## Formation energy and Fermi velocity of crystals that contain palladium

Values of formation energy and Fermi velocity for 12 crystals that contain palladium are given below. They were computed with Quantum ESPRESSO using PBEsol.

| crystal | structure | formation energy (eV/atom) | mean Fermi velocity (×10⁵ m/s) |
|---|---|---|---|
| Li2GaPd | F-43m | -0.54 | 8.6 |
| LiInAgPd | F-43m | -0.41 | 10.6 |
| Mg2ZnPd | P4/mmm | -0.41 | 10.6 |
| TiZn2Pd | P4/mmm | -0.36 | 3.4 |
| YNbPd | I4mm | -0.18 | 2.6 |
| AuPd3 | Cu3Au type | -0.05 | 3.0 |
| PdPt | R-3m | -0.04 | 3.5 |
| CuAgPd2 | Heusler | 0.00 | 3.2 |
| Ni3Pd | Pmmm | 0.04 | 2.3 |
| CoPd | C2/m | 0.06 | 2.8 |
| Co2Pd | Immm | 0.08 | 2.9 |
| MnCoPd | I4mm | 0.11 | 2.3 |

Crystals with a higher formation energy tend to have a lower Fermi velocity. One exception: formation energy is 0.00 eV/atom for CuAgPd2 and -0.18 eV/atom for YNbPd, while Fermi velocity is 3.2 ×10⁵ m/s for CuAgPd2 and 2.6 ×10⁵ m/s for YNbPd, so the Fermi velocity of CuAgPd2 is higher despite its higher formation energy. The largest value of formation energy belongs to MnCoPd (0.11 eV/atom), the smallest to Li2GaPd (-0.54 eV/atom). Crystals that contain cobalt (3 entries) have a mean formation energy of 0.08 eV/atom, the others one of -0.22 eV/atom.